## Calculated net spin moment per atom, mean nearest-neighbour distance and work function of films that contain cobalt

For 11 films that contain cobalt I computed the net spin moment per atom, mean nearest-neighbour distance and work function with r2SCAN in the unnamed code. The table gives the results.

| crystal | crystal structure | film | net moment per atom (μB) | mean nearest-neighbour distance (Å) | work function (eV) |
|---|---|---|---|---|---|
| FeCo(110) | CsCl type | 8.0 Å | 2.4 | 2.415 | 4.917 |
| Fe3Co5Pt2(110) | – | 10 Å, Pt at the surface | 1.9 | 2.414 | 5.220 |
| Fe2Co3Ge(10-10) | P-3m1 | 3.4 Å | 1.8 | 2.339 | 4.218 |
| Co3Rh(311) | Cu3Au type | 6.5 Å | 1.7 | 2.411 | 4.562 |
| FeCo8Ni3(10-10) | P-31m | 11.1 Å | 1.7 | 2.401 | 4.477 |
| MnAlCo2(110) | Heusler | 9.9 Å | 1.3 | 2.434 | 4.742 |
| Co3Ni2Pt(001) | I4_1/amd | 15.8 Å | 1.3 | 2.485 | 4.588 |
| Mn5Al3Co10Sn2(110) | – | 10 Å, Sn at the surface | 1.2 | 2.422 | 4.464 |
| CoPt3(111) | – | 11 Å, Co at the surface | 0.8 | 2.686 | 5.334 |
| Zr3MnCo2B3C3(100) | – | 10 Å, Mn at the surface | 0.2 | 1.811 | 4.171 |
| Zr3FeCo2B3C3(100) | – | 10 Å, Fe at the surface | 0.1 | 1.814 | 4.123 |

The work function ranges from 4.123 eV for Zr3FeCo2B3C3(100) to 5.334 eV for CoPt3(111). Crystals with a larger mean nearest-neighbour distance mostly have a larger work function as well. This does not hold for Co3Ni2Pt(001) and Fe3Co5Pt2(110). With 2.485 Å against 2.414 Å, Co3Ni2Pt(001) has the larger mean nearest-neighbour distance, yet its work function is smaller: 4.588 eV against 5.220 eV. Averaged over the 3 crystals that contain platinum, the work function is 5.047 eV, against 4.459 eV for the rest.